For 17 crystals that contain indium, the table reports the minimum direct gaps. These are calculated values: VASP was used with PBE+D3(BJ) throughout. The crystal structures had been relaxed with PBEsol before these calculations were made. The mean atomic mass needs no calculation. It is given by the formula of each crystal. These results do not tell whether every crystal listed can actually be made. Some are known only from calculations.

```
crystal       structure  minimum direct gap (eV)  mean atomic mass (u)
AlInO3              R3c                    2.521                    38
Al2InP3            P3m1                    1.937                    44
AlInCu2O4         P-3m1                    1.386                    42
InGaZnO4            R3m                    1.269                    45
Ba2InSbSe5       Cmc2_1                    1.253                   101
Ga3InP4              Cm                    1.217                    56
AlInAsP            Pmm2                    1.116                    62
Ga2InN3          Cmc2_1                    1.058                    49
AlIn4N5            C2/m                    0.949                    56
GaIn2P3            Imm2                    0.901                    65
GaInCdO4            R3m                    0.743                    52
InP         zinc blende                    0.689                    73
Al2InSbAs2         Imm2                    0.667                    73
AlGaIn2As4          I-4                    0.422                    78
In4AsP3              Cm                    0.370                    78
AlGaIn2As4           Cm                    0.290                    78
In7As3P4             Cm                    0.229                    82
```

Of all crystals in the table, AlInO3 has the largest minimum direct gap (2.521 eV) and In7As3P4 the smallest (0.229 eV). Looking at the mean atomic mass and the minimum direct gap side by side, one tends to fall as the other rises. Compare Ba2InSbSe5 with GaInCdO4. Although Ba2InSbSe5 has the higher mean atomic mass (101 u, against 52 u for GaInCdO4), its minimum direct gap of 1.253 eV is larger than the 0.743 eV of GaInCdO4.